### Calculated net spin moments per atom of crystals of space group Cmce

Listed below are 11 crystals of space group Cmce with their net spin moments per atom, as obtained from PBE calculations in VASP 6.6.1. The mean atomic mass is not a calculated result but follows directly from the chemical formula.

| crystal | mean atomic mass (u) | net moment per atom (μB) |
|---|---|---|
| FeCoSi4 | 37.9 | 0.00 |
| Zr2Mn3Si4 | 51.1 | 0.27 |
| La2NiO4 | 57.2 | 0.18 |
| MnRuSi2Ge2 | 59.6 | 0.00 |
| Mn2AlIn2 | 73.3 | 1.03 |
| Mn2AlSn2 | 74.9 | 0.94 |
| Ba2Ga4Ni5 | 77.0 | 0.00 |
| Ba3MnSi3 | 78.7 | 0.04 |
| Mn2GeSn2 | 84.0 | 1.05 |
| Nb2NiSn2 | 96.4 | 0.00 |
| TiVPb3 | 144.1 | 0.00 |

The 6 crystals that contain manganese have a mean net spin moment per atom of 0.56 μB, the remaining ones a mean of 0.04 μB. From these values, no systematic dependence of the net spin moment per atom on the mean atomic mass can be identified.